Calculations with r2SCAN in the unnamed code were carried out for 15 crystals of space group Cm. The table gives the resulting band gap and mean nearest-neighbour distance. Unlike the other columns, the mean atomic mass is derived from the formula alone and was not calculated.

```
crystal         band gap (eV)  mean nearest-neighbour distance (Å)  mean atomic mass (u)
LaY3O6                   4.50                                 2.27                    50
MgZnO2                   2.55                                 1.97                    30
CuCNO                    2.46                                 1.37                    26
ZnBe2CdSe4               2.41                                 2.31                    64
TaNb3O10                 2.15                                 1.92                    44
Zn5HgSe2S4               1.37                                 2.38                    68
ZnCd2TeS2                1.19                                 2.50                    80
Al2GaCd3Sb3Te3           1.04                                 2.70                   101
AlGa5AsP5                0.85                                 2.31                    50
AlGa4Sb3P2               0.80                                 2.48                    73
In8PN7                   0.00                                 2.18                    65
TaNb2Bi3                 0.00                                 2.87                   166
Ge11C3                   0.00                                 2.13                    60
ZrHf5CN5                 0.00                                 2.25                    89
WN                       0.00                                 2.08                    99
```

At the two ends of the range in mean nearest-neighbour distance are CuCNO, with 1.37 Å, and TaNb2Bi3, with 2.87 Å. There is a general tendency for the mean nearest-neighbour distance to be larger in crystals with a higher mean atomic mass. The tendency does not hold for WN and ZnBe2CdSe4: with 99 u the mean atomic mass of WN is higher than the 64 u of ZnBe2CdSe4, while the mean nearest-neighbour distance of WN, 2.08 Å, is smaller than that of ZnBe2CdSe4, 2.31 Å.